## Lattice parameter b and density of states near the Fermi level of crystals of space group Immm that contain nitrogen

This table holds calculated lattice parameter b and density of states near the Fermi level for 14 crystals of space group Immm that contain nitrogen. The method was PBEsol, run in VASP 6.6.1.

| crystal | b (Å) | DOS within 0.2 eV of the Fermi level (states/eV per atom) |
|---|---|---|
| Zr3CN2 | 4.590 | 0.29 |
| Zr2Hf3CN4 | 4.536 | 0.29 |
| Hf3CN2 | 4.522 | 0.25 |
| Zr4NbN5 | 4.519 | 0.36 |
| ZrNb2CN2 | 4.504 | 0.40 |
| ZrHf4N5 | 4.504 | 0.28 |
| Hf4NbN5 | 4.475 | 0.34 |
| ZrW2N3 | 4.404 | 0.44 |
| Hf3Ti2N5 | 4.400 | 0.34 |
| HfTi2N3 | 4.321 | 0.40 |
| Ti3Nb2N5 | 4.273 | 0.44 |
| Ti2NbN3 | 4.271 | 0.41 |
| NbV2CN2 | 4.242 | 0.65 |
| Ti3CN2 | 4.229 | 0.35 |

The highest density of states near the Fermi level belongs to NbV2CN2, with 0.65 states/eV per atom. The lowest density of states near the Fermi level belongs to Hf3CN2, with 0.25 states/eV per atom. On the whole, a crystal with a higher density of states near the Fermi level has a smaller lattice parameter b. This is a tendency, not a law. Compare ZrW2N3 and Ti3CN2. ZrW2N3 has the higher density of states near the Fermi level, 0.44 states/eV per atom against 0.35 states/eV per atom. But its lattice parameter b, 4.404 Å, is larger than the 4.229 Å of Ti3CN2. Another counter-example is ZrNb2CN2 compared with Hf3Ti2N5. The higher density of states near the Fermi level belongs to ZrNb2CN2, with 0.40 states/eV per atom against 0.34 states/eV per atom. Even so, ZrNb2CN2 has a lattice parameter b of 4.504 Å, which is larger than the 4.400 Å of Hf3Ti2N5. Look at this series, where one element moves down a group: Ti3CN2 0.35 states/eV per atom, Zr3CN2 0.29 states/eV per atom, Hf3CN2 0.25 states/eV per atom. The density of states near the Fermi level falls at every step. Take the averages. The 6 crystals that contain niobium come to 0.43 states/eV per atom in density of states near the Fermi level, and the rest to 0.33 states/eV per atom.